This table gives the distance to the site's neighbours and change in volume per atom of 15 point defects in crystals that contain sodium, as obtained from PBE calculations carried out in VASP 6.6.1.

| crystal | crystal structure | defect | mean distance to neighbours (Å) | change in volume (%) |
|---|---|---|---|---|
| NaPd3O4 | Pm-3n | Cd-doped, cell of 32 atoms | 2.444 | 1.40 |
| NaLiNb2O6 | R3 | Ta-doped, cell of 40 atoms | 1.917 | -0.18 |
| NaCuO2 | C2/m | Ag-doped, cell of 24 atoms | 2.005 | 2.27 |
| Na2LiGaAs2 | Cmce | Sn-doped, cell of 24 atoms | 2.806 | 2.92 |
| NaFeAs | P4/nmm | Cd-doped, cell of 24 atoms | 3.040 | -0.95 |
| Na2LiSc3S6 | P2/m | Zr-doped, cell of 24 atoms | 2.629 | -0.42 |
| Na5In3O4 | Pmm2 | 11.1% Pb | 2.518 | 1.39 |
| K2NaInP2 | C2/c | Mg-doped, cell of 24 atoms | 2.665 | -1.08 |
| NaYS2 | R-3m | Mg-doped, cell of 28 atoms | 2.691 | -1.52 |
| Na2TaZnO4 | P-6m2 | 6.25% N | 2.005 | -0.55 |
| NaLiPt4 | F-43m | Pb-doped, cell of 24 atoms | 3.195 | 1.22 |
| Cs2NaYF6 | Fm-3m | 16.7% S | 2.759 | 12.92 |
| Na2TeO | P31m | 16.7% N | 2.208 | 1.86 |
| NaPt2 | cubic Laves | Sr-doped, cell of 24 atoms | 3.228 | 1.62 |
| NaCoO2 | P6_3/mmc | 25% Pb | 2.797 | 9.80 |

The change in volume per atom is largest for Cs2NaYF6 with 16.7% S (12.92 %) and smallest for Mg-doped NaYS2 (-1.52 %). For these crystals, the distance to the site's neighbours and the change in volume per atom appear to vary independently of each other. The distance to the site's neighbours hardly distinguishes Sn-doped Na2LiGaAs2 (2.806 Å) from Cs2NaYF6 with 16.7% S (2.759 Å), but the change in volume per atom does: 2.92 % against 12.92 %.